Using Quantum ESPRESSO with LDA, the elastic constant C11, elastic constant C44, volume per atom and Young's modulus were computed for 14 crystals with the cubic perovskite structure that contain oxygen. The table below summarises the results.

```
crystal  C11 (GPa)  C44 (GPa)  volume per atom (Å³)  Young's modulus (GPa)
PbGeO3       316.0        153                  11.0                  304.9
SiPbO3       331.4        221                   9.9                  351.1
BaZrO3       349.9         89                  14.3                  260.3
PbTiO3       350.3        106                  11.7                  272.8
TiSnO3       350.6         94                  11.5                  257.2
CaGeO3       373.5        142                  10.2                  331.9
SrTiO3       387.2        120                  11.4                  314.9
BaNbO3       388.6         87                  13.3                  268.9
CaTiO3       405.2        102                  11.0                  298.7
CaSiO3       412.3        223                   8.9                  424.9
BaTaO3       419.5         82                  13.3                  272.5
TaAgO3       494.7         58                  11.9                  252.8
KTaO3        496.0        104                  12.4                  340.8
NaTaO3       511.0         82                  11.9                  309.9
```

The elastic constant C44 and the volume per atom generally moved in opposite directions: a higher elastic constant C44 mostly went with a smaller volume per atom. One exception was BaZrO3, whose elastic constant C44 of 89 GPa was higher than the 58 GPa of TaAgO3, while its volume per atom, 14.3 Å³, was larger than that of TaAgO3, 11.9 Å³.

LDA usually gives volumes slightly smaller than measured, and hence densities slightly too high.